The following 12 lead-doped crystals were calculated with r2SCAN, using the unnamed code. For each crystal the table shows the change in volume per atom and distance to the site's neighbours.

```
crystal      crystal structure                                                                 defect  change in volume (%)  mean distance to neighbours (Å)
In3Pd2                   P-3m1                                             Pb-doped, cell of 30 atoms                  0.92                            2.816
ThGa2                   P6/mmm  Pb-doped, −0.75% biaxial strain in the (0001) plane, cell of 24 atoms                  1.13                            2.580
CaAl2              cubic Laves                                             Pb-doped, cell of 48 atoms                  1.17                            2.959
GaIn4Sb3As2                 Cm                                             Pb-doped, cell of 30 atoms                  1.30                            2.882
Al5GaAs3P3                P3m1                                             Pb-doped, cell of 48 atoms                  1.62                            2.687
In6SbAsP4                 C222                                             Pb-doped, cell of 24 atoms                  1.85                            2.786
HgS                zinc blende                                             Pb-doped, cell of 32 atoms                  1.88                            2.810
ZrHfN2                     P-1                                             Pb-doped, cell of 32 atoms                  2.70                            2.486
Al7GaAs8                 P-4m2                                             Pb-doped, cell of 32 atoms                  2.70                            2.761
ScAlN2                      Cm                                             Pb-doped, cell of 36 atoms                  3.49                            2.281
Sc2AlInO6                   R3                                             Pb-doped, cell of 40 atoms                  4.33                            2.290
GeO2                  P4_2/mnm                                             Pb-doped, cell of 24 atoms                  6.10                            2.088
```

- The distance to the site's neighbours is largest for Pb-doped CaAl2 (2.959 Å) and smallest for Pb-doped GeO2 (2.088 Å).
- Crystals with a larger change in volume per atom mostly have a smaller distance to the site's neighbours, though this is a tendency and not a strict rule.
- The trend does not hold for Pb-doped HgS and Pb-doped ThGa2. The change in volume per atom is 1.88 % for Pb-doped HgS and 1.13 % for Pb-doped ThGa2, while the distance to the site's neighbours is 2.810 Å and 2.580 Å respectively, so the distance to the site's neighbours of Pb-doped HgS is larger.
- Pb-doped CaAl2 is a further exception. Its change in volume per atom is larger than that of Pb-doped In3Pd2 (1.17 % against 0.92 %), yet its distance to the site's neighbours is larger than that of Pb-doped In3Pd2 (2.959 Å against 2.816 Å).
- If we separate out the 4 crystals that contain arsenic, their mean distance to the site's neighbours comes to 2.779 Å, against 2.539 Å for the rest.